### Computed mean nearest-neighbour distance, energy above the bulk and layer spacing for sheets that contain sulfur

Below are 7 sheets that contain sulfur with their mean nearest-neighbour distance, energy above the bulk and layer spacing, each calculated with SevenNet-0+D3(BJ) using SevenNet 0.13.0.

```json
[
  {"crystal": "PtS2", "form": "3 layers", "mean nearest-neighbour distance (Å)": 2.394, "energy above the bulk (J/m²)": 0.62, "layer spacing (Å)": 4.7526},
  {"crystal": "HgSO4", "form": "2 layers", "mean nearest-neighbour distance (Å)": 1.610, "energy above the bulk (J/m²)": 0.66, "layer spacing (Å)": 4.8432},
  {"crystal": "PtSn2S6", "form": "2 layers", "mean nearest-neighbour distance (Å)": 2.469, "energy above the bulk (J/m²)": 0.39, "layer spacing (Å)": 5.4226},
  {"crystal": "ZrHf2S6", "form": "4 layers", "mean nearest-neighbour distance (Å)": 2.541, "energy above the bulk (J/m²)": 0.44, "layer spacing (Å)": 5.7164},
  {"crystal": "HfSeS", "form": "2 layers", "mean nearest-neighbour distance (Å)": 2.583, "energy above the bulk (J/m²)": 0.45, "layer spacing (Å)": 5.8602},
  {"crystal": "GaInS2", "form": "2 layers", "mean nearest-neighbour distance (Å)": 2.443, "energy above the bulk (J/m²)": 0.29, "layer spacing (Å)": 7.9511},
  {"crystal": "In2SeS", "form": "3 layers", "mean nearest-neighbour distance (Å)": 2.598, "energy above the bulk (J/m²)": 0.31, "layer spacing (Å)": 8.2044}
]
```

The table shows a tendency for the layer spacing to be smaller when the energy above the bulk is higher. One exception involves HfSeS and PtSn2S6. The energy above the bulk of HfSeS (0.45 J/m²) exceeds that of PtSn2S6 (0.39 J/m²), while its layer spacing (5.8602 Å) is larger than that of PtSn2S6 (5.4226 Å). At 0.66 J/m², the energy above the bulk of HgSO4 is the highest in the table. The lowest energy above the bulk belongs to GaInS2, with 0.29 J/m².